**Films with (100) faces that contain arsenic: density of states near the Fermi level and work function**

For 15 films with (100) faces that contain arsenic, the density of states near the Fermi level and work function listed here come from calculations with PBE, carried out in GPAW 26.7.0.

```json
[
  {"crystal": "CoAuAs2S2(100)", "crystal structure": "P2_1", "film": "11.8 Å", "DOS within 0.2 eV of the Fermi level (states/eV per atom)": 0.49, "work function (eV)": 4.873},
  {"crystal": "AlNiPtAs(100)", "crystal structure": "Pmn2_1", "film": "5.6 Å", "DOS within 0.2 eV of the Fermi level (states/eV per atom)": 0.70, "work function (eV)": 4.822},
  {"crystal": "LiFe2AgAs2(100)", "crystal structure": "–", "film": "8 Å, Ag at the surface", "DOS within 0.2 eV of the Fermi level (states/eV per atom)": 0.73, "work function (eV)": 4.663},
  {"crystal": "Nb2AsP(100)", "crystal structure": "Imm2", "film": "5.1 Å", "DOS within 0.2 eV of the Fermi level (states/eV per atom)": 0.81, "work function (eV)": 4.559},
  {"crystal": "FeMoAs2(100)", "crystal structure": "Pmn2_1", "film": "8.4 Å", "DOS within 0.2 eV of the Fermi level (states/eV per atom)": 0.81, "work function (eV)": 4.473},
  {"crystal": "Mo2AsP(100)", "crystal structure": "Pmn2_1", "film": "8.3 Å", "DOS within 0.2 eV of the Fermi level (states/eV per atom)": 0.79, "work function (eV)": 4.376},
  {"crystal": "In2BiAs(100)", "crystal structure": "–", "film": "10 Å, As at the surface", "DOS within 0.2 eV of the Fermi level (states/eV per atom)": 0.29, "work function (eV)": 4.239},
  {"crystal": "LiCoAs(100)", "crystal structure": "P4/nmm", "film": "9.4 Å", "DOS within 0.2 eV of the Fermi level (states/eV per atom)": 0.67, "work function (eV)": 4.190},
  {"crystal": "HfGaNi2As(100)", "crystal structure": "I4mm", "film": "7.6 Å", "DOS within 0.2 eV of the Fermi level (states/eV per atom)": 0.69, "work function (eV)": 3.947},
  {"crystal": "LaNiIrAs2(100)", "crystal structure": "P4/nmm", "film": "6.5 Å", "DOS within 0.2 eV of the Fermi level (states/eV per atom)": 0.73, "work function (eV)": 3.936},
  {"crystal": "SrPd2As2(100)", "crystal structure": "P4/nmm", "film": "4.5 Å", "DOS within 0.2 eV of the Fermi level (states/eV per atom)": 0.74, "work function (eV)": 3.919},
  {"crystal": "CeAsS(100)", "crystal structure": "P4/nmm", "film": "5.9 Å", "DOS within 0.2 eV of the Fermi level (states/eV per atom)": 1.45, "work function (eV)": 3.869},
  {"crystal": "NaLiFe2As2(100)", "crystal structure": "–", "film": "8 Å, Na at the surface", "DOS within 0.2 eV of the Fermi level (states/eV per atom)": 0.53, "work function (eV)": 3.224},
  {"crystal": "Na4PdPtAs4(100)", "crystal structure": "C2/m", "film": "13.6 Å", "DOS within 0.2 eV of the Fermi level (states/eV per atom)": 0.15, "work function (eV)": 2.350},
  {"crystal": "BaYAs(100)", "crystal structure": "I4/mmm", "film": "8.9 Å", "DOS within 0.2 eV of the Fermi level (states/eV per atom)": 1.07, "work function (eV)": 2.130}
]
```

The largest work function in the table belongs to CoAuAs2S2(100), at 4.873 eV, while BaYAs(100) sits at the other end with 2.130 eV. No consistent relation between the work function and the density of states near the Fermi level emerges from these values.